For 15 point defects in crystals that contain molybdenum we calculated the distance to the site's neighbours and substitution energy with MACE-MPA-0+D3(BJ), using MACE 0.3.16. The results are collected in the table below.

| crystal | crystal structure | defect | mean distance to neighbours (Å) | substitution energy (eV) |
|---|---|---|---|---|
| WMoSe4 | P-6m2 | S-doped, cell of 24 atoms | 2.4162 | -0.38 |
| Mo2TeSe2S | P3m1 | P-doped, cell of 36 atoms | 2.4186 | -0.06 |
| Mo4Te3S5 | P3m1 | Ta-doped, cell of 48 atoms | 2.7471 | 0.07 |
| W2Mo2SeS7 | P3m1 | Cl-doped, cell of 48 atoms | 2.5163 | 0.11 |
| MoTeS | P-3m1 | Br-doped, cell of 24 atoms | 2.6718 | 0.51 |
| WMoSe2S2 | P3m1 | Te-doped, cell of 24 atoms | 2.6935 | 0.81 |
| WMo3Se2S6 | P3m1 | As-doped, cell of 36 atoms | 2.5710 | 1.05 |
| WMoSe3S | P3m1 | As-doped, cell of 24 atoms | 2.5358 | 1.19 |
| Mo4Se7S | P3m1 | As-doped, cell of 36 atoms | 2.5395 | 1.27 |
| MoTeSe | P-6m2 | As-doped, cell of 24 atoms | 2.5519 | 1.28 |
| Mo2SeS3 | P-3m1 | Bi-doped, cell of 36 atoms | 2.8512 | 1.61 |
| MoS2 | R3m | Sb-doped, cell of 48 atoms | 2.7557 | 1.94 |
| WMoS4 | R3m | Sb-doped, cell of 24 atoms | 2.7344 | 2.09 |
| WMoTeSe3 | P3m1 | In-doped, cell of 24 atoms | 2.8035 | 2.28 |
| Mo4Se3S5 | P3m1 | Bi-doped, cell of 36 atoms | 2.8306 | 2.36 |

The highest substitution energy in the table belongs to Bi-doped Mo4Se3S5, and the lowest substitution energy belongs to S-doped WMoSe4. In most rows, a higher substitution energy is paired with a larger distance to the site's neighbours. Treat this as a tendency, not a rule. As-doped Mo4Se7S and Ta-doped Mo4Te3S5 go against this tendency. The substitution energy of As-doped Mo4Se7S (1.27 eV) is higher than that of Ta-doped Mo4Te3S5 (0.07 eV), yet its distance to the site's neighbours (2.5395 Å) is smaller than the distance to the site's neighbours of Ta-doped Mo4Te3S5 (2.7471 Å). As-doped WMoSe3S and Br-doped MoTeS are a further exception. The substitution energy is higher for As-doped WMoSe3S (1.19 eV) than for Br-doped MoTeS (0.51 eV), but the distance to the site's neighbours does not follow, since 2.5358 Å for As-doped WMoSe3S is smaller than 2.6718 Å for Br-doped MoTeS.

We consider neutral defects only, and the energies assume atoms are exchanged with the pure elements.